# Table of distance to the site's neighbours and change in volume per atom, point defects in crystals that contain silver

For 9 point defects in crystals that contain silver, distance to the site's neighbours and change in volume per atom were computed. The method was PET-MAD-S 1.6+D3(BJ), and the program was UPET. The table shows the results.

```
crystal     crystal structure                      defect  mean distance to neighbours (Å)  change in volume (%)
AlAgO2               P6_3/mmc  Ga-doped, cell of 32 atoms                           1.9676                  1.13
AgBiP2Se6                 R-3  Te-doped, cell of 40 atoms                           2.4383                  0.98
InAgSe2                 I-42d  Sn-doped, cell of 32 atoms                           2.5809                  0.36
VAg3Te4                 P-43m  Bi-doped, cell of 32 atoms                           2.7525                 −0.87
AgCl                rock salt                      25% Hg                           2.8046                  5.55
MgAg2SnTe4              I-42m  In-doped, cell of 40 atoms                           2.8283                  0.65
LiIn2AgTe4                I-4  Cd-doped, cell of 32 atoms                           2.8306                  1.41
NaAgBrCl                  R3m                    14.3% Pb                           2.9394                  2.74
AgI                 rock salt                       25% S                           2.9752                 −8.99
```

Here the distance to the site's neighbours says little about the change in volume per atom. No clear trend is seen. The change in volume per atom is largest for AgCl with 25% Hg (5.55 %) and smallest for AgI with 25% S (−8.99 %). Compare NaAgBrCl with 14.3% Pb and AgI with 25% S. The distance to the site's neighbours is 2.9394 Å and 2.9752 Å, nearly equal. The change in volume per atom is 2.74 % and −8.99 %, clearly different.